Calculated density and volume per atom for crystals of space group P4mm that contain arsenic

We run PBEsol calculations in the unnamed code on 16 crystals of space group P4mm that contain arsenic and collect their density and volume per atom in the table below.

| crystal | density (g/cm³) | volume per atom (Å³) |
|---|---|---|
| Zn2Ni2AsP | 7.502 | 13.1 |
| SrHg2AsP | 7.252 | 27.2 |
| TaVSi2AsP | 7.560 | 14.4 |
| TaVSi2As2 | 8.128 | 14.9 |
| Li2Mg2BiAs | 4.786 | 20.0 |
| Cs2Ca2SbAs | 3.882 | 38.7 |
| SrCd2AsP | 5.138 | 27.0 |
| Zn2Ni2BiAs | 9.636 | 15.3 |
| Ca2Cd3As3 | 6.025 | 22.1 |
| Ca2Al3As3 | 4.008 | 20.0 |
| Zn2Ni2SbAs | 8.440 | 14.6 |
| SrZn2AsP | 4.609 | 23.4 |
| SrMg2AsP | 3.024 | 26.6 |
| Th2AsIO2 | 9.201 | 21.0 |
| Cs2Ca2AsP | 3.621 | 34.5 |
| Ca2In3As3 | 5.841 | 23.1 |

The table shows a clear tendency. Crystals whose volume per atom is larger mostly have a density that is lower. Compare SrHg2AsP with Ca2Al3As3. With 27.2 Å³ against 20.0 Å³, SrHg2AsP has the larger volume per atom, yet its density of 7.252 g/cm³ comes out higher than the 4.008 g/cm³ we find for Ca2Al3As3. SrHg2AsP has the larger volume per atom, yet it is the denser of the two. The reason is that its atoms are heavier on average, 118.9 u against 48.2 u for Ca2Al3As3. Density is mean atomic mass over volume per atom, so the heavier atoms more than make up for the extra room.